Summary of Poisson's ratio, shear modulus, longitudinal speed of sound and transverse speed of sound for crystals that contain oxygen

The table below lists the Poisson's ratio, shear modulus, longitudinal speed of sound and transverse speed of sound of 16 crystals that contain oxygen. All values were calculated with HISS in the unnamed code.

```
crystal                    Poisson's ratio  shear modulus (GPa)  longitudinal speed of sound (km/s)  transverse speed of sound (km/s)
CaSiO3 (cubic perovskite)            0.219                179.8                                10.8                              6.46
Ca2SiGeO6 (Fm-3m)                    0.230                159.2                                 9.7                              5.76
CaGeO3 (cubic perovskite)            0.236                143.8                                 8.9                              5.25
SrCaGe2O6 (Pmma)                     0.231                143.7                                 8.4                              4.96
Zn2SiSnO6 (R3)                       0.293                121.4                                 8.0                              4.33
HfZn2SiO6 (R3)                       0.286                119.3                                 7.4                              4.04
GdYSc2O6 (Pmn2_1)                    0.282                 94.8                                 7.3                              4.03
SiGeSn2O8 (I-4m2)                    0.333                 92.7                                 7.8                              3.92
Ti2SiGeO8 (I-4m2)                    0.347                 90.3                                 9.2                              4.45
LuScV2O8 (I-4m2)                     0.336                 59.4                                 6.8                              3.40
Ca6SiGeO2 (P4/mmm)                   0.161                 57.8                                 6.9                              4.40
Y3AlO (Pm-3m)                        0.243                 56.7                                 5.8                              3.40
Y3GaO (Pm-3m)                        0.260                 52.8                                 5.3                              3.04
Y3InO (Pm-3m)                        0.259                 50.8                                 5.1                              2.88
Mg2Sc6O (Fm-3m)                      0.217                 46.2                                 6.6                              3.97
Cd2SeO (P-4m2)                       0.385                 18.9                                 4.0                              1.73
```

At the upper end of the longitudinal speed of sound values is CaSiO3, with 10.8 km/s. At the lower end is Cd2SeO, with 4.0 km/s. In most cases, a higher longitudinal speed of sound goes together with a higher transverse speed of sound. Comparing SiGeSn2O8 with Ca6SiGeO2 shows an exception. The longitudinal speed of sound of SiGeSn2O8 is higher (7.8 km/s against 6.9 km/s), while its transverse speed of sound is lower (3.92 km/s against 4.40 km/s). The 5 crystals that contain calcium have a mean longitudinal speed of sound of 8.9 km/s. For the others, the mean is 6.7 km/s. For Y3AlO 5.8 km/s, Y3GaO 5.3 km/s, Y3InO 5.1 km/s, where a single element moves down its group, the longitudinal speed of sound goes down at each step.